### The bulk modulus, Debye temperature and formation energy of crystals that contain chlorine from calculation

The table lists the bulk modulus, Debye temperature and formation energy of 15 crystals that contain chlorine. I calculated all values with PBEsol in Quantum ESPRESSO 7.5.

```
crystal      structure  bulk modulus (GPa)  elastic Debye temperature (K)  formation energy (eV/atom)
Cs4I3Cl          Im-3m                13.5                            127                     −1.7604
Cs4ClF3          Pm-3m                19.9                            154                     −2.4287
RbAgCl2         P4/mmm                28.2                            175                     −1.0424
CsClO3             R3m                15.6                            186                     −0.8664
Rb2ClF          P4/mmm                19.6                            192                     −2.2377
CsNa3Cl4         Pm-3m                19.5                            215                     −1.7394
K3AgCl4          Pm-3m                24.3                            218                     −1.5421
CaCl2             Pbcn                30.4                            241                     −2.4683
Na4ICl3          Pm-3m                22.0                            243                     −1.6866
K4H3Cl           Pm-3m                16.8                            292                     −0.6396
Sr3NCl3          Pm-3m                46.8                            322                     −1.8370
Na2ScH4ClO4     P4/nmm                30.2                            349                     −1.7661
Na4H3Cl          Pm-3m                24.1                            423                     −0.5600
Li4HCl3          Pm-3m                34.2                            487                     −1.4566
Li4H3Cl          Pm-3m                34.5                            727                     −0.6891
```

Of the crystals in the table, Li4H3Cl has the highest Debye temperature, at 727 K, and Cs4I3Cl has the lowest Debye temperature, at 127 K. The bulk modulus and the Debye temperature tend to move together in this set: crystals with a higher bulk modulus usually have a higher Debye temperature. The tendency does not hold for RbAgCl2 and K4H3Cl. With 28.2 GPa against 16.8 GPa, RbAgCl2 has the higher bulk modulus, but its Debye temperature, 175 K, is lower than that of K4H3Cl, 292 K. I split the table into the 5 crystals that contain hydrogen and the others. The mean Debye temperature is 456 K in the first group and 207 K in the second.